For 15 crystals of space group R3m, the density of states near the Fermi level and formation energy were calculated with PBE, using Quantum ESPRESSO 7.5, and are collected in the table. The mean atomic mass was obtained from the formula, not from the calculations.

| crystal | mean atomic mass (u) | DOS within 0.2 eV of the Fermi level (states/eV per atom) | formation energy (eV/atom) |
|---|---|---|---|
| B4AsPN2 | 22 | 0.06 | -0.04 |
| MgCu4O5 | 36 | 0.97 | -0.83 |
| Si3Ge3C2 | 41 | 0.16 | 0.45 |
| Al2NiCu | 44 | 0.47 | -0.11 |
| Ge2SnC2 | 58 | 0.29 | 0.85 |
| CrWCN | 65 | 0.27 | -0.09 |
| Cu4TeSeS2 | 66 | 0.77 | -0.12 |
| Ga3Sb2As4P | 78 | 0.24 | -0.04 |
| Ni2Cu4Pt | 81 | 0.68 | 0.00 |
| Si3Ge5Pb2 | 86 | 0.14 | 0.21 |
| BaHfSiCl | 95 | 0.54 | -0.74 |
| Ge3Pb3C2 | 108 | 0.26 | 0.58 |
| CuSbTe2 | 110 | 0.37 | 0.10 |
| PdPtTe2 | 139 | 0.49 | -0.29 |
| InAu2BiSb2 | 160 | 0.43 | -0.05 |

At the top of the range in density of states near the Fermi level stands MgCu4O5 with 0.97 states/eV per atom. At the bottom stands B4AsPN2 with 0.06 states/eV per atom. Where the density of states near the Fermi level is higher, the formation energy is usually lower.

An exception is seen for Ge2SnC2 and B4AsPN2: Ge2SnC2 has the higher density of states near the Fermi level of the two (0.29 states/eV per atom against 0.06 states/eV per atom), yet its formation energy is higher (0.85 eV/atom against -0.04 eV/atom). The mean density of states near the Fermi level is 0.65 states/eV per atom for the 5 crystals that contain copper and 0.29 states/eV per atom for all others.

Whether all of these crystals can be made is not shown by calculations of this kind, and some exist only on paper.